A table of effective electron mass, density and maximum zone-centre phonon frequency without LO shift for crystals of space group P-3m1

For 8 crystals of space group P-3m1, the effective electron mass, density and maximum zone-centre phonon frequency without LO shift were calculated with LDA using SIESTA 5.4.2, and the results are given below.

| crystal | electron mass (mₑ) | density (g/cm³) | max. phonon at Γ, no LO shift (cm⁻¹) |
|---|---|---|---|
| GaCu2BiO4 | 0.504 | 7.279 | 712.7 |
| GaAu2BiO4 | 0.450 | 10.842 | 672.0 |
| GaAg2BiO4 | 0.387 | 8.103 | 653.5 |
| Li2MgO2 | 0.539 | 2.846 | 628.7 |
| Ca2MgS3 | 0.403 | 2.768 | 355.2 |
| Ca2MgSe3 | 0.389 | 4.131 | 299.4 |
| CaMg2Bi2 | 0.046 | 5.878 | 241.0 |
| K2BaS2 | 0.313 | 3.056 | 210.7 |

The maximum zone-centre phonon frequency without LO shift of GaCu2BiO4, 712.7 cm⁻¹, is the highest value in the table, and that of K2BaS2, 210.7 cm⁻¹, is the lowest. The maximum zone-centre phonon frequency without LO shift and the effective electron mass tend to rise together: a higher maximum zone-centre phonon frequency without LO shift usually goes with a larger effective electron mass. An exception is GaAu2BiO4, whose maximum zone-centre phonon frequency without LO shift of 672.0 cm⁻¹ is higher than that of Li2MgO2 (628.7 cm⁻¹), while its effective electron mass, 0.450 mₑ, is smaller than that of Li2MgO2, 0.539 mₑ. The tendency also fails for GaAg2BiO4 and Ca2MgS3. Although GaAg2BiO4 has the higher maximum zone-centre phonon frequency without LO shift, 653.5 cm⁻¹ against 355.2 cm⁻¹ for Ca2MgS3, its effective electron mass of 0.387 mₑ is smaller than that of Ca2MgS3, which is 0.403 mₑ. Going down the group in the series GaCu2BiO4 712.7 cm⁻¹, GaAg2BiO4 653.5 cm⁻¹, GaAu2BiO4 672.0 cm⁻¹ does not change the maximum zone-centre phonon frequency without LO shift in a consistent way.